## Crystals that contain antimony compared by volume per atom and bulk modulus

Using CP2K with LDA, we obtained the volume per atom and bulk modulus of 11 crystals that contain antimony, listed in the table below.

| crystal | structure | volume per atom (Å³) | bulk modulus (GPa) |
|---|---|---|---|
| SbAsI6 | R3 | 36.98 | 15.39 |
| AlGa2In3Sb6 | P31m | 30.83 | 49.63 |
| AlGaIn2Sb4 | Pm | 30.79 | 48.77 |
| ZnSnSb2 | I-42d | 30.07 | 50.51 |
| AlGaInSb3 | P3m1 | 29.94 | 52.03 |
| Ga2InSb3 | I-4m2 | 29.74 | 52.13 |
| ScSb3Te2Se4 | R3m | 26.76 | 41.52 |
| Al2SbAs | P3m1 | 25.27 | 63.46 |
| Al3SbAsP | P3m1 | 23.41 | 70.23 |
| In2SbP | R-3m | 23.38 | 70.37 |
| BSb | P-6m2 | 21.97 | 50.98 |

Crystals with a larger volume per atom mostly have a lower bulk modulus. An exception appears between ZnSnSb2 (volume per atom 30.07 Å³, bulk modulus 50.51 GPa) and ScSb3Te2Se4 (volume per atom 26.76 Å³, bulk modulus 41.52 GPa). The volume per atom is larger for ZnSnSb2, but its bulk modulus is higher.

Likewise, Al2SbAs has a larger volume per atom than BSb (25.27 Å³ against 21.97 Å³), and still its bulk modulus is higher: 63.46 GPa for Al2SbAs, 50.98 GPa for BSb. The bulk modulus spans from 15.39 GPa for SbAsI6 to 70.37 GPa for In2SbP.